## Calculated net spin moment per atom, mean nearest-neighbour distance and density of crystals that contain cobalt

The table below lists the net spin moment per atom, mean nearest-neighbour distance and density of 12 crystals that contain cobalt, calculated with PBEsol in GPAW. Note that the mean atomic mass column comes from the chemical formula, not from the calculations.

```
crystal,structure,net moment per atom (μB),mean nearest-neighbour distance (Å),density (g/cm³),mean atomic mass (u)
NaZr2CoF11,C2/m,0.2,2.0340,3.7,31.6
AlCo3,Fm-3m,1.0,2.4305,7.7,50.9
CoNi3Cu8,Pm-3m,0.1,2.3408,7.8,61.9
MnCr2CoGe2,P3m1,0.7,2.4402,8.4,60.5
MnFeCo2,P4/mmm,2.2,2.4423,8.5,57.2
MnGa2Co,I4/mmm,0.0,2.5459,8.5,63.3
AlCoCuRu,F-43m,0.4,2.5098,8.5,62.6
AlCoNiRh,I-4m2,0.5,2.5502,8.6,61.9
TiAlCo8Mo2,P3m1,0.4,2.4089,8.7,61.5
FeCoNi2,F-43m,1.4,2.4096,8.9,58.0
Mn2Fe2Co10NiPd,I4/mmm,1.3,2.4484,9.4,61.0
VCoNi3Pd3,P-4m2,0.4,2.5594,10.2,75.7
```

The mean atomic mass and the mean nearest-neighbour distance broadly rise together. Crystals with a higher mean atomic mass mostly also have a larger mean nearest-neighbour distance. This does not hold for CoNi3Cu8 and MnFeCo2. Although the mean atomic mass of CoNi3Cu8 is higher (61.9 u compared with 57.2 u), its mean nearest-neighbour distance is smaller (2.3408 Å compared with 2.4423 Å). At the upper end of the mean nearest-neighbour distance values is VCoNi3Pd3 with 2.5594 Å. At the lower end is NaZr2CoF11 with 2.0340 Å.